**Calculated transverse speed of sound, minimum optical phonon frequency and Young's modulus for crystals of space group Amm2 that contain oxygen**

Using the unnamed code and r2SCAN, we determined the transverse speed of sound, minimum optical phonon frequency and Young's modulus of 8 crystals of space group Amm2 that contain oxygen. The table summarizes these results.

| crystal | transverse speed of sound (km/s) | min. optical phonon at Γ (cm⁻¹) | Young's modulus (GPa) |
|---|---|---|---|
| ScVPb2O6 | 2.24 | 49 | 96 |
| ScTaPb2O6 | 2.46 | 46 | 139 |
| Mg2ZnCdO4 | 2.56 | 41 | 81 |
| MgZnSn4O10 | 3.28 | 78 | 164 |
| WMoO6 | 3.29 | 83 | 155 |
| MgZr4ZnO10 | 3.49 | 62 | 153 |
| Sr2ZrTiO6 | 3.75 | 77 | 185 |
| MgZnSi4O10 | 4.81 | 125 | 237 |

Across the table, the minimum optical phonon frequency and the Young's modulus mostly increased together. The comparison of WMoO6 with Sr2ZrTiO6 ran counter to this: a minimum optical phonon frequency of 83 cm⁻¹ against 77 cm⁻¹ came with a Young's modulus of 155 GPa against 185 GPa, so the Young's modulus of WMoO6 was lower. Of the crystals listed, MgZnSi4O10 had the highest minimum optical phonon frequency (125 cm⁻¹) and Mg2ZnCdO4 the lowest (41 cm⁻¹).